This table gives the volume per atom and density of 13 crystals that contain cobalt as calculated with AM05 in VASP 6.6.1. The mean atomic mass is given for reference and is obtained from the formula alone.

| crystal | structure | volume per atom (Å³) | mean atomic mass (u) | density (g/cm³) |
|---|---|---|---|---|
| CoPd | R-3m | 12.674 | 83 | 10.832 |
| CoPd | CsCl type | 12.789 | 83 | 10.735 |
| InCo3C | Pm-3m | 10.751 | 61 | 9.380 |
| MnCo2Ge | Heusler | 11.271 | 61 | 9.040 |
| MnCoNi2 | F-43m | 10.879 | 58 | 8.825 |
| CoPdO2 | R-3m | 10.055 | 49 | 8.148 |
| Co2Si | P6_3/mmc | 10.251 | 49 | 7.880 |
| Co2MoB4 | Immm | 7.994 | 37 | 7.628 |
| V6CoNi | Pm-3 | 12.157 | 53 | 7.227 |
| V12FeCoNi2 | Fm-3 | 12.156 | 53 | 7.201 |
| VCoSe4 | Cmmm | 18.568 | 71 | 6.346 |
| CoSi2 | Cmce | 12.103 | 38 | 5.264 |
| CoNiSi4 | P4/mmm | 12.569 | 38 | 5.064 |

As a rule, where the mean atomic mass is higher, the density is higher too. Compare VCoSe4 with CoPdO2: although VCoSe4 has the higher mean atomic mass, 71 u as opposed to 49 u, its density (6.346 g/cm³) is lower than that of CoPdO2 (8.148 g/cm³). The atoms of VCoSe4 are heavier than those of CoPdO2, yet VCoSe4 is less dense. The reason is the volume per atom, which is 18.568 Å³ for VCoSe4 and 10.055 Å³ for CoPdO2. The 3 crystals that contain palladium have a mean density of 9.905 g/cm³, the others one of 7.386 g/cm³.